### Data brief: density and lattice parameter a of crystals of space group Pmmm that contain selenium

For 14 crystals of space group Pmmm that contain selenium, the density and lattice parameter a were calculated with PBEsol using VASP. The results are tabulated below. Unlike the other columns, the mean atomic mass came from the formula rather than from the calculations.

```
crystal	mean atomic mass (u)	density (g/cm³)	a (Å)
Pb6Te3SeS2	147	8.1	4.373
SnPb3Te2Se2	144	7.8	4.423
Cd2Pb2Te3Se	138	7.9	4.321
Pb4TeSeS2	137	8.0	4.311
SnPb2Se3	128	8.6	3.672
CdHg2SnSe4	119	8.4	4.064
Ba2AuSbSe4	114	6.3	4.380
Cd2Ge2Te3Se	104	6.8	4.143
Sn4TeSeS2	93	5.9	4.204
ZrHfSiSnSe8	87	5.8	3.781
Mg3HgTe2Se2	86	6.0	4.100
Mg3CdTe2Se2	75	5.3	4.067
Ge4TeSeS2	70	5.4	3.929
Sc2ZrAs2Se2	70	5.3	5.335
```

Crystals with a higher density mostly had a higher mean atomic mass as well. CdHg2SnSe4 and SnPb3Te2Se2 went against this tendency. CdHg2SnSe4 had the higher density (8.4 g/cm³ against 7.8 g/cm³), yet its mean atomic mass (119 u) was lower than that of SnPb3Te2Se2 (144 u).

Although its atoms were heavier on average, SnPb3Te2Se2 had the lower density of the two. This followed from its larger volume per atom (30.548 Å³ for SnPb3Te2Se2, 23.479 Å³ for CdHg2SnSe4), since density is mean atomic mass over volume per atom. Down one group of the periodic table, the density rose steadily: Ge4TeSeS2 5.4 g/cm³, Sn4TeSeS2 5.9 g/cm³, Pb4TeSeS2 8.0 g/cm³.